## Calculated density of states near the Fermi level and Fermi velocity for crystals of three elements

Listed here are 8 crystals of three elements with their density of states near the Fermi level and Fermi velocity, as calculated with PBE in Quantum ESPRESSO. Of the quantities listed, only the mean atomic mass is not a calculated value, because it is given by the formula.

\begin{tabular}{lrrrr}
\hline
crystal & structure & mean atomic mass (u) & DOS within 0.2 eV of the Fermi level (states/eV per atom) & mean Fermi velocity (×10⁵ m/s) \\
\hline
Ti2CN & R-3m & 30.44 & 0.34 & 5.905 \\
Mn2NCl & R-3m & 39.83 & 0.57 & 2.389 \\
ZrTiC2 & R-3m & 40.78 & 0.15 & 5.503 \\
Cu2SO & R-3m & 43.79 & 0.53 & 4.729 \\
MgTiCu2 & P4/mmm & 49.82 & 0.66 & 3.652 \\
NiCu2Hg & P4/mmm & 96.59 & 0.32 & 5.159 \\
Hg2PF & R3m & 112.79 & 0.22 & 4.858 \\
Zr2HfIn & Heusler & 118.94 & 1.46 & 2.271 \\
\hline
\end{tabular}

A higher density of states near the Fermi level mostly goes with a lower Fermi velocity in this table. The Fermi velocity of Ti2CN is higher than that of Hg2PF (5.905 ×10⁵ m/s against 4.858 ×10⁵ m/s), even though Ti2CN has the higher density of states near the Fermi level (0.34 states/eV per atom against 0.22 states/eV per atom). The density of states near the Fermi level ranges from 0.15 states/eV per atom for ZrTiC2 to 1.46 states/eV per atom for Zr2HfIn.